# Computed values for point defects in crystals that contain indium: defect formation energy and maximum shift of a host atom

For 13 point defects in crystals that contain indium we have calculated the defect formation energy and maximum shift of a host atom with PET-OMAD-S, using UPET, and the results are collected in the following table.

| crystal | crystal structure | defect | defect formation energy (eV) | max. shift of a host atom (Å) |
|---|---|---|---|---|
| TaNbIn2N4 | P-6m2 | C interstitial, cell of 33 atoms | 4.066 | 0.76 |
| Al2In2As3P | Fmm2 | As vacancy (site 2 of 2), cell of 39 atoms | 2.683 | 0.55 |
| Ga5InAs4P2 | Pm | As vacancy (site 1 of 4), cell of 23 atoms | 2.571 | 0.69 |
| Al3InAsN3 | P3m1 | As-on-N antisite (next to 1 Al), +3% biaxial strain in the (0001) plane, cell of 32 atoms | 2.404 | 0.80 |
| Ti2InC | P6_3/mmc | C interstitial, cell of 33 atoms | 2.348 | 0.18 |
| In4As3P | Cmm2 | In interstitial, cell of 33 atoms | 2.174 | 0.29 |
| AlIn3As4 | R3m | Al-on-As antisite (site 4 of 4), cell of 32 atoms | 2.162 | 0.10 |
| InPd | P4/mmm | In vacancy, +1% biaxial strain in the (001) plane, cell of 31 atoms | 1.425 | 0.17 |
| Sc2In | P6_3/mmc | Sc vacancy (14-fold site), cell of 35 atoms | 1.348 | 0.31 |
| YIn3 | Cu3Au type | In-on-Y antisite, cell of 32 atoms | 0.691 | 0.02 |
| AlInSbP | R3m | In-on-Al antisite, cell of 28 atoms | 0.204 | 0.16 |
| GaInSb2 | P-4m2 | In-on-Ga antisite, cell of 32 atoms | 0.074 | 0.13 |
| Al3InC3 | P-6m2 | Al-on-In antisite, cell of 28 atoms | −0.643 | 0.19 |

The defect formation energy spans a range from −0.643 eV for the Al-on-In antisite in Al3InC3 up to 4.066 eV for the C interstitial in TaNbIn2N4. On the whole, the defect formation energy is higher where the maximum shift of a host atom is larger. This is a tendency, not a strict law. One departure from the rule is found in the Al-on-In antisite in Al3InC3, whose maximum shift of a host atom of 0.19 Å is larger than the 0.10 Å of the Al-on-As antisite in AlIn3As4, while its defect formation energy of −0.643 eV is lower than the 2.162 eV of the Al-on-As antisite in AlIn3As4. It is useful to split the table. The 5 crystals that contain arsenic average 2.399 eV in defect formation energy, while the others average 1.189 eV. The defects are neutral, and their energies are for atoms exchanged with the pure elements.